# Maximum shift of a host atom and maximum gap near the Fermi level of point defects in crystals that contain lithium

Below are 10 point defects in crystals that contain lithium. The columns give their maximum shift of a host atom and maximum gap near the Fermi level. These values come from PBEsol calculations in VASP 6.6.1.

```
crystal	crystal structure	defect	max. shift of a host atom (Å)	max. gap near the Fermi level (eV)
LiAg2BrCl2	P3m1	Li vacancy, cell of 23 atoms	0.1	1.7
NaLiNb2O6	R3	Nb vacancy (site 2 of 2), cell of 39 atoms	0.8	1.1
Li6BrClO2	P4/mmm	Br-on-Cl antisite, cell of 40 atoms	0.0	4.4
SrLiTiH6	F-43m	Sr vacancy, cell of 35 atoms	0.5	1.4
Li6SbAsO8	P2	Li vacancy (site 3 of 6), cell of 31 atoms	0.1	3.1
LiIO3	P6_3	H interstitial, cell of 31 atoms	0.4	2.1
NaLiY2O4	P2_1	Li-on-Na antisite, cell of 32 atoms	0.1	4.3
Li2O	R-3m	O vacancy, +1.6% biaxial strain in the (111) plane, cell of 23 atoms	0.1	2.1
NaLiTa2O6	R3	Ta vacancy (site 1 of 2), cell of 39 atoms	0.8	1.1
Li3VO4	Pmn2_1	Li vacancy (site 1 of 2), cell of 31 atoms	0.3	3.8
```

Crystals with a larger maximum gap near the Fermi level mostly have a smaller maximum shift of a host atom. This is a tendency, not a strict rule. The Li vacancy in Li3VO4 and the Li vacancy in LiAg2BrCl2 go against this tendency. The Li vacancy in Li3VO4 has the larger maximum gap near the Fermi level, 3.8 eV against 1.7 eV. Yet its maximum shift of a host atom is larger, 0.3 Å against 0.1 Å.